## Calculated mean nearest-neighbour distance and surface energy of films with (100) faces

Below are the mean nearest-neighbour distance and surface energy of 8 films with (100) faces. They were calculated with PBEsol+D3(BJ). The program was SIESTA 5.4.2.

<table>
<tr><th>crystal</th><th>crystal structure</th><th>film</th><th>mean nearest-neighbour distance (Å)</th><th>surface energy (J/m²)</th></tr>
<tr><td>Si3GeO8(100)</td><td>Cmmm</td><td>9.1 Å</td><td>1.753</td><td>2.0</td></tr>
<tr><td>SbO2(100)</td><td>C2/c</td><td>8.7 Å</td><td>2.033</td><td>1.8</td></tr>
<tr><td>ZnCdO2(100)</td><td>Pmn2_1</td><td>10.2 Å</td><td>1.993</td><td>1.4</td></tr>
<tr><td>ZnO(100)</td><td>P4_2/mnm</td><td>11.0 Å</td><td>1.903</td><td>1.2</td></tr>
<tr><td>Zn3SeS2(100)</td><td>Imm2</td><td>9.6 Å</td><td>2.314</td><td>0.8</td></tr>
<tr><td>AlIn2Sb3(100)</td><td>I-4m2</td><td>9.2 Å</td><td>2.741</td><td>0.7</td></tr>
<tr><td>Cd2TeSe(100)</td><td>Pmn2_1</td><td>4.4 Å</td><td>2.638</td><td>0.5</td></tr>
<tr><td>In2PBr(100)</td><td>Pmn2_1</td><td>4.1 Å</td><td>2.641</td><td>0.4</td></tr>
</table>

Among these crystals, the surface energy is highest for Si3GeO8(100) (2.0 J/m²). It is lowest for In2PBr(100) (0.4 J/m²). Where the mean nearest-neighbour distance is larger, the surface energy is usually lower. SbO2(100) and ZnO(100) go against this tendency. The mean nearest-neighbour distance of SbO2(100) is larger, at 2.033 Å against 1.903 Å. Yet its surface energy is higher, at 1.8 J/m² against 1.2 J/m². The mean surface energy is 1.6 J/m² for the 4 crystals that contain oxygen. It is 0.6 J/m² for all other crystals.